The density of states near the Fermi level, density and lattice parameter a of 6 crystals with the cubic perovskite structure that contain oxygen were calculated with revPBE. The program was SIESTA 5.4.2. The results are in the table. Note the mean atomic mass column. It is taken from the formula, not from the calculations.

```
crystal	DOS within 0.2 eV of the Fermi level (states/eV per atom)	density (g/cm³)	a (Å)	mean atomic mass (u)
BiFeO3	0.473	8.67	3.91	63
BaTaO3	0.244	8.56	4.14	73
AlInO3	0.274	6.02	3.74	38
SrNbO3	0.254	5.55	4.09	46
ScInO3	0.537	5.05	4.09	42
ScGaO3	1.000	3.92	4.10	33
```

As a rule, the mean atomic mass is lower in the crystals whose density of states near the Fermi level is higher. The rule is not strict. Not every pair follows the trend. Take BiFeO3 and AlInO3, with a density of states near the Fermi level of 0.473 states/eV per atom and 0.274 states/eV per atom. The mean atomic mass values are 63 u and 38 u. So the mean atomic mass of BiFeO3 is higher, against the trend.